Listed here are 10 films with (100) faces together with their electron affinity, minimum direct gap and ionisation energy, each value having been calculated at the r2SCAN level in VASP. The underlying structures are those obtained from an earlier relaxation with PBE.

| crystal | crystal structure | film | electron affinity (eV) | minimum direct gap (eV) | ionisation energy (eV) |
|---|---|---|---|---|---|
| SnO2(100) | I-4 | 10.0 Å | 6.064 | 2.237 | 8.3 |
| YNbO4(100) | P2_1 | 10.4 Å | 3.884 | 3.346 | 7.1 |
| Si2CN4(100) | Aea2 | 13.8 Å | 2.613 | 4.245 | 6.8 |
| Ta2O5(100) | Pmmn | 9.7 Å | 3.745 | 2.788 | 6.4 |
| YClO(100) | P4/nmm | 9.8 Å | 1.343 | 5.255 | 6.2 |
| Mg5Te2S3(100) | I-4m2 | 8.6 Å | 2.996 | 2.680 | 5.7 |
| AlIn2AsP2(100) | Imm2 | 6.2 Å | 4.624 | 1.217 | 5.6 |
| BiSbSe3(100) | Pnma | 17.4 Å | 4.350 | 1.346 | 5.5 |
| GaIn4As3P2(100) | Imm2 | 6.4 Å | 4.523 | 1.083 | 5.2 |
| Sn4PbSe5(100) | I4/mmm | 4.3 Å | 3.516 | 1.639 | 5.0 |

As a rule, those crystals whose minimum direct gap is larger have an electron affinity that is smaller. Not every pair follows the trend. SnO2(100), whose minimum direct gap is larger than that of BiSbSe3(100) (2.237 eV versus 1.346 eV), has an electron affinity of 6.064 eV, which is larger than the 4.350 eV found for BiSbSe3(100). The same irregularity appears in the comparison of YNbO4(100) with Mg5Te2S3(100), where YNbO4(100) combines the larger minimum direct gap (3.346 eV, against 2.680 eV) with an electron affinity that is larger (3.884 eV, against 2.996 eV).